## Computed values for sheets that contain molybdenum: band gap and layer spacing

With PBE+D3(BJ) in GPAW, the band gap and layer spacing were calculated for 9 sheets that contain molybdenum. The results are listed in the table.

```json
[
  {"crystal": "MoSnS4", "form": "2 layers", "band gap (eV)": 0.00, "layer spacing (Å)": 5.715},
  {"crystal": "Nb3MoS8", "form": "2 layers", "band gap (eV)": 0.00, "layer spacing (Å)": 5.913},
  {"crystal": "ReMoS4", "form": "2 layers", "band gap (eV)": 0.00, "layer spacing (Å)": 6.029},
  {"crystal": "ReMo2SeS5", "form": "2 layers", "band gap (eV)": 0.00, "layer spacing (Å)": 6.102},
  {"crystal": "ReMoSe2S2", "form": "2 layers", "band gap (eV)": 0.00, "layer spacing (Å)": 6.214},
  {"crystal": "MoSeS", "form": "turned 180°, S over Mo", "band gap (eV)": 0.86, "layer spacing (Å)": 6.217},
  {"crystal": "MoAsBr", "form": "4 layers", "band gap (eV)": 0.00, "layer spacing (Å)": 6.519},
  {"crystal": "Mo2TeSe3", "form": "2 layers", "band gap (eV)": 0.92, "layer spacing (Å)": 6.532},
  {"crystal": "Mo5Te3Se7", "form": "2 layers", "band gap (eV)": 0.89, "layer spacing (Å)": 6.572}
]
```

The layer spacing ranges from 5.715 Å for MoSnS4 to 6.572 Å for Mo5Te3Se7. On the whole, the layer spacing is larger in crystals whose band gap is larger. The trend is not without exceptions. MoSeS is an exception. Its band gap is larger than that of MoAsBr (0.86 eV against 0.00 eV). Yet its layer spacing, 6.217 Å, is smaller than that of MoAsBr, 6.519 Å. A mean layer spacing of 6.032 Å is obtained for the 6 crystals that contain sulfur. The remaining crystals give 6.541 Å.